**Crystals of space group P4mm compared by elastic constant C12, formation energy and Poisson's ratio**

I calculated the elastic constant C12, formation energy and Poisson's ratio for 16 crystals of space group P4mm with PET-OMat-S, using UPET, and put the results in the table below.

| crystal | C12 (GPa) | formation energy (eV/atom) | Poisson's ratio |
|---|---|---|---|
| Fe2PdPt | 89 | -0.100 | 0.4003 |
| TiNb2CoCu6 | 157 | 0.024 | 0.3990 |
| Al3CoCuPt | 150 | -0.584 | 0.3836 |
| Al2CoNi2Pt | 135 | -0.437 | 0.3619 |
| NiPdSi2 | 156 | -0.434 | 0.3506 |
| Zr2V2SiGe | 169 | -0.715 | 0.3405 |
| Ti2CuRu | 136 | -0.201 | 0.3230 |
| Al3NiAgIr | 96 | -0.545 | 0.3190 |
| TaNbV2CN3 | 231 | -0.860 | 0.3180 |
| TiTaCo3Ru3 | 170 | -0.195 | 0.3156 |
| TiAlCoCu | 104 | -0.366 | 0.3150 |
| MnFe4Ni3Pd2 | 63 | -0.039 | 0.3030 |
| HfCrW2N2 | 273 | -0.599 | 0.2847 |
| Hf2TaNbCN3 | 240 | -1.236 | 0.2746 |
| MnFe2Ni8Pt | 82 | -0.125 | 0.2004 |
| MnCo2Ni | -21 | 0.014 | 0.1749 |

Of all the crystals listed, HfCrW2N2 has the highest elastic constant C12 and MnCo2Ni the lowest elastic constant C12: 273 GPa and -21 GPa, respectively. There is a general tendency for the elastic constant C12 to be lower where the formation energy is higher, with some exceptions. It doesn't hold for TiNb2CoCu6 and Al3NiAgIr. With 0.024 eV/atom against -0.545 eV/atom, TiNb2CoCu6 has the higher formation energy of the two, yet its elastic constant C12 (157 GPa) is higher than that of Al3NiAgIr (96 GPa). Taking the 3 crystals that contain nitrogen as one group, their mean elastic constant C12 is 248 GPa, while the other crystals average 114 GPa.